We calculated the defect formation energy and maximum shift of a host atom of 8 copper interstitials in crystals that contain carbon with PET-OMat-S in UPET 0.3.1. The results are collected in the table below.

```
crystal,crystal structure,defect,defect formation energy (eV),max. shift of a host atom (Å)
Si6GeC5,Cm,"Cu interstitial, cell of 25 atoms",3.74,0.5
TiSi3C4,R3m,"Cu interstitial, cell of 33 atoms",2.65,0.1
SiC,P6_3mc,"Cu interstitial, cell of 33 atoms",5.02,0.1
Si6SnC,P-42m,"Cu interstitial, cell of 33 atoms",0.52,2.1
Si3Ge2C,P3m1,"Cu interstitial, cell of 37 atoms",-0.31,1.3
Si4SnC5,P3m1,"Cu interstitial, cell of 31 atoms",4.08,0.1
WSiC2,P6_3mc,"Cu interstitial, cell of 33 atoms",1.45,0.8
Y2CS,R-3m,"Cu interstitial, cell of 29 atoms",2.12,0.2
```

The defect formation energy is highest for the Cu interstitial in SiC, at 5.02 eV, and lowest for the Cu interstitial in Si3Ge2C, at -0.31 eV. When the crystals are compared by maximum shift of a host atom, those with a larger maximum shift of a host atom mostly have a lower defect formation energy. The Cu interstitial in Si6GeC5 and the Cu interstitial in TiSi3C4 do not follow this tendency. The Cu interstitial in Si6GeC5 has the larger maximum shift of a host atom (0.5 Å against 0.1 Å), but its defect formation energy is higher (3.74 eV against 2.65 eV).